## Minimum direct gap and formation energy of crystals of space group P2_1

This table gives calculated minimum direct gap and formation energy of 11 crystals of space group P2_1. The calculations were done with PBEsol in Quantum ESPRESSO. The mean atomic masses were not computed but derived from the formulas.

```
crystal    minimum direct gap (eV)  mean atomic mass (u)  formation energy (eV/atom)
WMoS6                         1.10                  59.0                      -0.368
YTaO4                         3.32                  55.6                      -3.297
NbInS2O2                      1.76                  50.6                      -1.496
SnO2                          2.15                  50.2                      -1.306
ScTaO4                        3.19                  48.3                      -3.276
YAlInN3                       2.19                  45.5                      -1.037
Zn2SiGeN4                     2.68                  35.9                      -0.622
TiGeO4                        4.07                  30.7                      -2.343
CaLiSnHO4                     2.73                  28.8                      -1.994
CaLiGeHO4                     4.15                  23.1                      -2.142
SiCO4                         6.28                  17.3                      -1.870
```

- WMoS6 has the highest formation energy in the table (-0.368 eV/atom), and YTaO4 has the lowest formation energy (-3.297 eV/atom).
- Crystals with higher formation energies mostly have smaller minimum direct gaps.
- Compare SiCO4 and ScTaO4. With -1.870 eV/atom, the formation energy of SiCO4 is higher than the -3.276 eV/atom of ScTaO4, yet its minimum direct gap, 6.28 eV, is larger than 3.19 eV.
- Zn2SiGeN4 and NbInS2O2 also run against the trend. The formation energy of Zn2SiGeN4 is higher (-0.622 eV/atom against -1.496 eV/atom), but the minimum direct gap of Zn2SiGeN4, 2.68 eV, is larger than the 1.76 eV found for NbInS2O2.
- Splitting the table by whether the crystals contain oxygen gives a mean formation energy of -2.216 eV/atom for those 8 and -0.676 eV/atom for the others.